## Calculated effective electron mass and electron affinity of sheets that contain selenium

We consider here 9 sheets that contain selenium, whose effective electron mass and electron affinity were computed with LDA in GPAW and are listed in the table that follows. The geometries used here are those obtained from an earlier relaxation with r2SCAN+D3(BJ).

| crystal | form | electron mass (mₑ) | electron affinity (eV) |
|---|---|---|---|
| Hf3SeS5 | 3 layers | 0.415 | 5.51 |
| HfSe2 | 4 layers | 0.331 | 5.38 |
| Hf3Se5S | single layer | 0.340 | 5.25 |
| GaIn3Se3S | 2 layers | 0.160 | 4.74 |
| MoSeS | single layer | 0.495 | 4.31 |
| MoSe2 | single layer | 0.517 | 4.15 |
| Ga2SeS | single layer | 0.180 | 4.12 |
| WMoSe4 | single layer | 0.435 | 4.03 |
| AlSe | 2 layers | 0.347 | 3.83 |

No crystal in the table exceeds Hf3SeS5 in electron affinity (5.51 eV), and none falls below AlSe (3.83 eV). Knowing the effective electron mass of a crystal in this set would tell one little about its electron affinity. If one separates the 3 crystals that contain hafnium from the others, the mean electron affinity is 5.38 eV in the first group and 4.20 eV in the second.